For 6 crystals of space group C2/m that contain oxygen I computed the minimum direct gap and volume per atom with PBEsol in CP2K, and the results are collected in the table below.

| crystal | minimum direct gap (eV) | volume per atom (Å³) |
|---|---|---|
| Lu4HfSe4O4 | 0.970 | 18.325 |
| Cd2Sb2O7 | 1.043 | 16.052 |
| Cd2As2O7 | 1.748 | 14.040 |
| Cd2P2O7 | 3.386 | 12.642 |
| AlInO3 | 1.847 | 11.078 |
| Li3Al2GaO6 | 5.145 | 8.460 |

There is a general tendency for the minimum direct gap to be smaller where the volume per atom is larger, with some exceptions. The trend breaks for Cd2P2O7 relative to AlInO3, where a larger volume per atom (12.642 Å³ rather than 11.078 Å³) comes with a minimum direct gap that is larger, namely 3.386 eV rather than 1.847 eV. Along Cd2P2O7 12.642 Å³, Cd2As2O7 14.040 Å³, Cd2Sb2O7 16.052 Å³, where a single element is replaced by the next one down its group, the volume per atom grows steadily.